# Band gap, electron affinity and ionisation energy of films with (001) faces

The table lists the band gap, electron affinity and ionisation energy of 7 films with (001) faces, calculated with AM05 in SIESTA 5.4.2. The calculations used structures previously relaxed with PBE.

```json
[
  {"crystal": "Si(001)", "crystal structure": "Cmcm", "film": "6.4 Å, H-capped", "band gap (eV)": 0.7, "electron affinity (eV)": 3.7, "ionisation energy (eV)": 4.409},
  {"crystal": "Si2Ge(001)", "crystal structure": "C2/c", "film": "9.7 Å, H-capped", "band gap (eV)": 0.8, "electron affinity (eV)": 3.6, "ionisation energy (eV)": 4.386},
  {"crystal": "K2SnTe3(001)", "crystal structure": "Cmce", "film": "4.4 Å", "band gap (eV)": 1.4, "electron affinity (eV)": 3.7, "ionisation energy (eV)": 5.166},
  {"crystal": "Al4GeO8(001)", "crystal structure": "C2/m", "film": "7.6 Å", "band gap (eV)": 1.5, "electron affinity (eV)": 5.1, "ionisation energy (eV)": 6.631},
  {"crystal": "TiO2(001)", "crystal structure": "Pnma", "film": "4.5 Å", "band gap (eV)": 2.0, "electron affinity (eV)": 3.9, "ionisation energy (eV)": 5.948},
  {"crystal": "LuNbO4(001)", "crystal structure": "P2/c", "film": "10.5 Å", "band gap (eV)": 3.1, "electron affinity (eV)": 4.0, "ionisation energy (eV)": 7.155},
  {"crystal": "Zr3HfO8(001)", "crystal structure": "Immm", "film": "6.9 Å", "band gap (eV)": 3.6, "electron affinity (eV)": 3.6, "ionisation energy (eV)": 7.213}
]
```

For the majority of entries, a higher ionisation energy is accompanied by a larger band gap. Si(001) and Si2Ge(001) run counter to this trend. The ionisation energy is 4.409 eV for Si(001) and 4.386 eV for Si2Ge(001), whereas the band gap is 0.7 eV and 0.8 eV, so that the band gap of Si(001) is smaller despite its higher ionisation energy.